**Computed minimum optical phonon frequency and volume per atom for a set of crystals that contain gallium**

The table lists the minimum optical phonon frequency and volume per atom of 6 crystals that contain gallium, calculated with r2SCAN+SOC in the unnamed plane-wave code.

| crystal | structure | min. optical phonon at Γ (cm⁻¹) | volume per atom (Å³) |
|---|---|---|---|
| Ga3In2Sb5 | C2 | 59.07 | 31.3 |
| GaInBiAs | R3m | 37.71 | 30.3 |
| Ga3In2As5 | C2 | 73.31 | 24.9 |
| Ga4SbAsP2 | R3m | 45.70 | 22.9 |
| GaN | wurtzite | 142.40 | 11.4 |
| Sc3GaN4 | Cmmm | 90.40 | 10.9 |

The highest minimum optical phonon frequency in the table belongs to GaN (142.40 cm⁻¹), the lowest to GaInBiAs (37.71 cm⁻¹). The volume per atom and the minimum optical phonon frequency broadly move in opposite directions across the table. Compare Ga3In2Sb5 and GaInBiAs. The volume per atom is larger for Ga3In2Sb5 (31.3 Å³) than for GaInBiAs (30.3 Å³), while the minimum optical phonon frequency is higher for Ga3In2Sb5 (59.07 cm⁻¹) than for GaInBiAs (37.71 cm⁻¹). For the 3 entries that contain arsenic, the mean minimum optical phonon frequency comes to 52.24 cm⁻¹. For the rest it is 97.29 cm⁻¹.